### Minimum optical phonon frequency, maximum zone-centre phonon frequency without LO shift and band gap of crystals that contain oxygen

Using VASP with PBEsol, I obtained minimum optical phonon frequency, maximum zone-centre phonon frequency without LO shift and band gap for 7 crystals that contain oxygen. These are listed in the table.

| crystal | min. optical phonon at Γ (cm⁻¹) | max. phonon at Γ, no LO shift (cm⁻¹) | band gap (eV) |
|---|---|---|---|
| InWO3 (cubic perovskite) | 99.21 | 501 | 0.000 |
| TiO2 (I4_1/amd) | 139.70 | 621 | 2.063 |
| Mg4TiSnO8 (P2/m) | −99.73 | 698 | 2.792 |
| Li2ZrO3 (C2/c) | 106.28 | 723 | 3.860 |
| LiTaO3 (R-3c) | −159.48 | 908 | 3.239 |
| TaAl3O7 (C222_1) | −266.15 | 978 | 2.849 |
| GaHO2 (Pmn2_1) | 150.70 | 2075 | 3.399 |

Of all the crystals, Li2ZrO3 has the largest band gap, at 3.860 eV, and InWO3 has the smallest, at 0.000 eV. In most cases I see a larger band gap go along with a higher maximum zone-centre phonon frequency without LO shift. This does not hold for TaAl3O7 and Li2ZrO3. Although TaAl3O7 has the higher maximum zone-centre phonon frequency without LO shift (978 cm⁻¹ against 723 cm⁻¹), its band gap of 2.849 eV is smaller than that of Li2ZrO3, 3.860 eV.

Band gaps calculated with PBEsol are usually smaller than measured ones. A negative entry in the table of phonon frequencies marks an imaginary frequency. I take it as a sign that the structure is unstable in the form I computed.